Calculated maximum shift of a host atom and defect formation energy for point defects in crystals that contain aluminium

We calculated maximum shift of a host atom and defect formation energy for 7 point defects in crystals that contain aluminium with PET-MAD-S 1.6, running UPET 0.3.1. The values follow.

```
crystal      crystal structure                                                 defect  max. shift of a host atom (Å)  defect formation energy (eV)
Al4GaSb2As3               Imm2                      Al interstitial, cell of 31 atoms                           0.19                           2.1
AlGa                      C2/m                           Ga vacancy, cell of 35 atoms                           0.18                           0.3
Al2CuRu                 P4/mmm                       C interstitial, cell of 33 atoms                           0.35                           2.9
GaAlAs2                     Cm      Al-on-Ga antisite (site 2 of 4), cell of 32 atoms                           0.01                          −0.3
AlGa2BSb4                  R3m             Ga vacancy (site 2 of 2), cell of 31 atoms                           0.28                           2.0
Ta3Al5                    Pmmm  Ta vacancy (next to 10 Al and 2 Ta), cell of 31 atoms                           0.12                           1.3
Hf4AlN3               P6_3/mmc                    Hf-on-Al antisite, cell of 48 atoms                           0.09                           1.2
```

A higher defect formation energy tends to go with a larger maximum shift of a host atom, though not without exceptions. The tendency fails for the Al interstitial in Al4GaSb2As3 and the Ga vacancy in AlGa2BSb4: defect formation energy 2.1 eV against 2.0 eV, maximum shift of a host atom 0.19 Å against 0.28 Å. The crystal with the higher defect formation energy, the Al interstitial in Al4GaSb2As3, has the smaller maximum shift of a host atom. The C interstitial in Al2CuRu has the highest defect formation energy in the table, 2.9 eV. The lowest belongs to the Al-on-Ga antisite in GaAlAs2, with −0.3 eV. The defects are neutral, and their energies are for atoms exchanged with the pure elements.